Films with (11-20) faces and their calculated surface energy and work function

For this part of the work we calculated the surface energy and work function of 11 films with (11-20) faces, using PBEsol as implemented in Quantum ESPRESSO 7.5, and the results are collected in the table below.

| crystal | crystal structure | film | surface energy (J/m²) | work function (eV) |
|---|---|---|---|---|
| Ge3C(11-20) | R3m | 7.2 Å | 0.7 | 4.32 |
| Ba3NaN(11-20) | P6_3/mmc | 12.5 Å | 0.3 | 2.57 |
| TaSiC2(11-20) | P6_3mc | 8.0 Å | 2.1 | 4.02 |
| RhRu(11-20) | R-3m | 6.7 Å | 3.1 | 4.48 |
| LiTaO2(11-20) | P6_3/mmc | 4.3 Å | 2.4 | 3.19 |
| AlCuAg2(11-20) | P3m1 | 7.1 Å | 1.2 | 4.38 |
| CoPtSi4(11-20) | R-3m | 3.9 Å | 1.6 | 4.82 |
| V2AlC(11-20) | P6_3/mmc | 4.3 Å | 3.0 | 4.22 |
| InBSbN(11-20) | P3m1 | 5.4 Å | 0.5 | 4.60 |
| Ti(11-20) | P6/mmm | 9.0 Å | 2.2 | 4.47 |
| HfTiSi2(11-20) | R-3m | 5.7 Å | 2.2 | 4.48 |

The surface energy and the work function do not appear to be connected in any clear way for these crystals. The work function ranges from 2.57 eV for Ba3NaN(11-20) up to 4.82 eV for CoPtSi4(11-20).